Listed below are 9 crystals of space group Cmcm together with their maximum atomic spin moments, as calculated with PBEsol using GPAW. The crystal structures used in these calculations had previously been relaxed with PBE. Unlike the other columns, the mean atomic mass is obtained from the formula rather than from the calculations.

```
crystal   max. spin moment of an atom (μB)  mean atomic mass (u)
CaIrO3                                 0.2                 56.06
MgTiCl3                                1.8                 35.70
KFe2Se3                                2.4                 64.62
CsFe2Se3                               2.5                 80.25
FeSO4                                  3.5                 25.32
MnPO4                                  3.6                 24.98
Fe2OF3                                 3.8                 30.78
FePO4                                  3.9                 25.14
MnSO4                                  4.4                 25.17
```

Among these crystals, MnSO4 has the largest maximum atomic spin moment, at 4.4 μB, and CaIrO3 the smallest, at 0.2 μB. In general, a higher mean atomic mass goes with a smaller maximum atomic spin moment, although the trend is not strict. CsFe2Se3 and CaIrO3 run against this tendency. CsFe2Se3 has the higher mean atomic mass of the two (80.25 u and 56.06 u), while its maximum atomic spin moment is larger (2.5 μB and 0.2 μB). MnSO4 and MnPO4 form a further exception: the higher mean atomic mass belongs to MnSO4 (25.17 u compared with 24.98 u), yet its maximum atomic spin moment is larger (4.4 μB compared with 3.6 μB).